## Mean nearest-neighbour distance and net spin moment per atom for a set of crystals of space group P4/mmm

The table below gives the calculated mean nearest-neighbour distance and net spin moment per atom of 11 crystals of space group P4/mmm, obtained with optB86b-vdW in VASP 6.6.1. The mean atomic mass column is derived from the formula and is not a result of the runs.

| crystal | mean nearest-neighbour distance (Å) | net moment per atom (μB) | mean atomic mass (u) |
|---|---|---|---|
| TaCrC2 | 2.1622 | 0.5 | 64.24 |
| MnFePd6 | 2.7197 | 1.1 | 93.66 |
| TlCoF3 | 2.2237 | 0.0 | 64.06 |
| Co2NiSn | 2.6069 | 0.5 | 73.82 |
| FeNiPt2 | 2.6502 | 1.2 | 126.17 |
| Mn2CoPt | 2.5457 | 0.7 | 90.97 |
| RbCoF3 | 2.2174 | 0.0 | 40.28 |
| Fe2PdPt | 2.6655 | 1.6 | 103.30 |
| KCoF3 | 2.1866 | 0.0 | 31.01 |
| TiCrN2 | 2.0807 | 0.6 | 31.97 |
| AgRh | 2.7044 | 0.3 | 105.39 |

- Crystals with a higher mean atomic mass tend to have a larger mean nearest-neighbour distance as well.
- Not every pair fits. FeNiPt2 has a mean atomic mass of 126.17 u and MnFePd6 one of 93.66 u, yet the mean nearest-neighbour distance of FeNiPt2 (2.6502 Å) is smaller than that of MnFePd6 (2.7197 Å).
- The mean nearest-neighbour distance ranges from 2.0807 Å for TiCrN2 to 2.7197 Å for MnFePd6.